This table holds the maximum zone-centre phonon frequency without LO shift, lattice parameter c and minimum optical phonon frequency that I calculated for 10 crystals of space group F222 that contain germanium. The calculations were done with SevenNet-0 in SevenNet.

```
crystal	max. phonon at Γ, no LO shift (cm⁻¹)	c (Å)	min. optical phonon at Γ (cm⁻¹)
TiMoSi2Ge2	319	8.6988	90.00
TiWSi2Ge2	299	8.7914	80.99
TiVGe4	251	8.8372	77.09
TiNbGe4	220	9.0882	75.15
ScVGe4	275	9.1461	67.64
ZrVGe4	232	9.1852	65.82
LuVGe4	214	9.3667	53.50
VNiSi2Ge2	256	8.8673	28.10
TiNiSi2Ge2	273	8.9713	-32.95
HfNiSi2Ge2	236	9.2319	-67.17
```

As a rule, the maximum zone-centre phonon frequency without LO shift is lower where the lattice parameter c is larger, though not in every case. An exception is ScVGe4: its lattice parameter c (9.1461 Å) is larger than that of TiVGe4 (8.8372 Å), yet its maximum zone-centre phonon frequency without LO shift (275 cm⁻¹) is higher than that of TiVGe4 (251 cm⁻¹). I record a further deviation for HfNiSi2Ge2 relative to TiNbGe4: the lattice parameter c of HfNiSi2Ge2 (9.2319 Å) is larger than that of TiNbGe4 (9.0882 Å), whereas the maximum zone-centre phonon frequency without LO shift of HfNiSi2Ge2 (236 cm⁻¹) is higher than that of TiNbGe4 (220 cm⁻¹). The table gives phonon frequencies. I have written imaginary ones as negative values, and each of them indicates that the structure is not stable in this arrangement.